Calculated band gaps of crystals that contain indium

The table lists the band gaps of 15 crystals that contain indium, calculated with PBEsol0 in VASP. Lattice parameters and atomic positions were fixed at the values from an r2SCAN relaxation. Unlike the calculated columns, the mean atomic mass comes from the formula.

| crystal | structure | mean atomic mass (u) | band gap (eV) |
|---|---|---|---|
| GaIn4As5 | Imm2 | 90.4 | 0.88 |
| AlGa2In2Sb5 | C222 | 100.5 | 1.19 |
| AlGaIn2Sb4 | Cm | 101.7 | 1.19 |
| InAlSb2 | P3m1 | 96.3 | 1.73 |
| In3BN4 | P3m1 | 51.4 | 1.77 |
| GaInAg2O4 | P-3m1 | 58.0 | 2.37 |
| LiInTe2 | I-42d | 94.2 | 2.77 |
| ScAl2In3N6 | Cm | 44.0 | 2.98 |
| LiInS2 | R-3m | 46.5 | 3.28 |
| GaInO3 | R-3 | 46.5 | 4.03 |
| MgGaInO4 | R3m | 39.0 | 4.33 |
| Al3InN4 | P-43m | 31.5 | 4.43 |
| AlInO3 | R-3 | 38.0 | 4.97 |
| LuInO3 | R-3 | 67.6 | 5.00 |
| ScInO3 | R-3 | 41.6 | 5.50 |

GaIn4As5 sits at the bottom of the band gap range with 0.88 eV, and ScInO3 at the top with 5.50 eV. Across the table, a higher mean atomic mass generally occurs with a smaller band gap. The trend does not hold for LuInO3 and ScAl2In3N6, among others: LuInO3 has the higher mean atomic mass of the two (67.6 u against 44.0 u) but a larger band gap (5.00 eV against 2.98 eV). A mean band gap of 1.37 eV holds for the 3 crystals that contain antimony, compared with 3.53 eV for the remaining ones.